All 9 films that contain strontium in the table were calculated in the unnamed code with r2SCAN+D3(BJ), and the mean nearest-neighbour distance and electron affinity given are the resulting values.

<table>
<tr><th>crystal</th><th>crystal structure</th><th>film</th><th>mean nearest-neighbour distance (Å)</th><th>electron affinity (eV)</th></tr>
<tr><td>SrAgBiSe3(010)</td><td>P2_1/m</td><td>8.4 Å</td><td>2.72</td><td>3.76</td></tr>
<tr><td>Sr2HfSnO6(100)</td><td>I4/m</td><td>8.5 Å</td><td>2.10</td><td>3.14</td></tr>
<tr><td>SrCaSbI(110)</td><td>P4/mmm</td><td>13.2 Å</td><td>3.18</td><td>2.95</td></tr>
<tr><td>Sr2SnO4(110)</td><td>Cmce</td><td>13.0 Å</td><td>2.14</td><td>2.53</td></tr>
<tr><td>Sr5TeSe4(001)</td><td>I4/m</td><td>6.3 Å</td><td>3.09</td><td>1.96</td></tr>
<tr><td>Sr2N(11-20)</td><td>R-3m</td><td>7.6 Å</td><td>2.37</td><td>1.95</td></tr>
<tr><td>SrO2(100)</td><td>Cmcm</td><td>12.9 Å</td><td>1.82</td><td>1.32</td></tr>
<tr><td>RbSrCO3F(11-20)</td><td>P-6m2</td><td>10.5 Å</td><td>1.84</td><td>1.23</td></tr>
<tr><td>SrCaO4(100)</td><td>I422</td><td>12.1 Å</td><td>1.82</td><td>1.04</td></tr>
</table>

The mean nearest-neighbour distance and the electron affinity go roughly together in this table, in that a larger mean nearest-neighbour distance usually comes with a larger electron affinity. This does not hold for Sr5TeSe4(001) and Sr2HfSnO6(100). The mean nearest-neighbour distance of Sr5TeSe4(001) is larger (3.09 Å against 2.10 Å), but its electron affinity of 1.96 eV is smaller than the 3.14 eV of Sr2HfSnO6(100).